### Maximum zone-centre phonon frequency without LO shift and mean nearest-neighbour distance calculated for crystals of space group R3m

UPET calculations at the PET-OMat-S level were carried out for 8 crystals of space group R3m, and the resulting maximum zone-centre phonon frequency without LO shift and mean nearest-neighbour distance are tabulated below.

| crystal | max. phonon at Γ, no LO shift (cm⁻¹) | mean nearest-neighbour distance (Å) |
|---|---|---|
| Mg2BeCd2Te5 | 450 | 2.7210 |
| HgPbTeSe | 134 | 2.8492 |
| TiWCN | 703 | 2.1357 |
| Si3Sn2C3 | 812 | 2.0688 |
| ScB4As5 | 680 | 2.1437 |
| Fe2CoPd | 270 | 2.5169 |
| LiGaTe2 | 374 | 2.6259 |
| Al2NiCu4Ag | 295 | 2.5096 |

- The maximum zone-centre phonon frequency without LO shift ranges from 134 cm⁻¹ for HgPbTeSe to 812 cm⁻¹ for Si3Sn2C3.
- The maximum zone-centre phonon frequency without LO shift is mostly lower where the mean nearest-neighbour distance is larger.
- Against this trend, the maximum zone-centre phonon frequency without LO shift of Mg2BeCd2Te5 (450 cm⁻¹) is higher than that of Fe2CoPd (270 cm⁻¹), even though the mean nearest-neighbour distance of Mg2BeCd2Te5 (2.7210 Å) is larger than that of Fe2CoPd (2.5169 Å).